## Calculated minimum direct gap and surface energy for films that contain chlorine

Here you find calculated minimum direct gap and surface energy for 6 films that contain chlorine. The method is PBEsol, and the program is Quantum ESPRESSO 7.5.

\begin{tabular}{lrrrr}
\hline
crystal & crystal structure & film & minimum direct gap (eV) & surface energy (J/m²) \\
\hline
Mg3H2Cl4(100) & I4/mmm & 10.9 Å & 4.1 & 0.192 \\
Rb2CdCl4(100) & I4/mmm & 10.4 Å & 3.6 & 0.148 \\
PbCl2(100) & Pnma & 11.3 Å & 2.9 & 0.399 \\
Cd2AsCl(11-20) & P3m1 & 4.4 Å & 2.0 & 0.140 \\
K2PtCl6(110) & Fm-3m & 13.7 Å & 1.7 & 0.107 \\
Cd2PCl(11-20) & R3m & 8.6 Å & 1.0 & 0.223 \\
\hline
\end{tabular}

K2PtCl6(110) has the lowest surface energy of all entries. PbCl2(100) has the highest surface energy. In this table, surface energy and minimum direct gap show no clear relation.